I computed the formation energies for 9 crystals that contain germanium with rev-vdW-DF2, using Quantum ESPRESSO 7.5, and collect the results in the following table. I obtained the mean atomic mass from the formula of each crystal, not from the calculations.

| crystal | mean atomic mass (u) | formation energy (eV/atom) |
|---|---|---|
| Ge2Sb4Te5S3 (Pm) | 97.6 | −0.1626 |
| Ge2Sb2Te5 (R3m) | 114.1 | −0.0997 |
| Ge2Sb2Se5 (P-3m1) | 87.1 | −0.2593 |
| CuGeSb2S5 (P3m1) | 60.0 | −0.2896 |
| GeSb4S4 (P-3m1) | 76.4 | −0.2490 |
| GeBi2Sb2I2 (R-3m) | 141.1 | −0.2224 |
| Ba2Ge2Se3S3 (C2/m) | 75.3 | −0.9665 |
| GeSnPb2S4 (Pm) | 91.7 | −0.5517 |
| Ge2Sn2Se7S (Cm) | 80.6 | −0.2404 |

Crystals with a higher mean atomic mass mostly have a higher formation energy as well. The tendency does not hold for GeSnPb2S4 and GeSb4S4: although the mean atomic mass of GeSnPb2S4 (91.7 u) is higher than that of GeSb4S4 (76.4 u), the formation energy of GeSnPb2S4 (−0.5517 eV/atom) is lower than that of GeSb4S4 (−0.2490 eV/atom). The formation energy ranges from −0.9665 eV/atom for Ba2Ge2Se3S3 up to −0.0997 eV/atom for Ge2Sb2Te5. The mean atomic mass is nearly the same for GeSb4S4 and Ba2Ge2Se3S3 (76.4 u and 75.3 u), yet their formation energies differ clearly: −0.2490 eV/atom and −0.9665 eV/atom.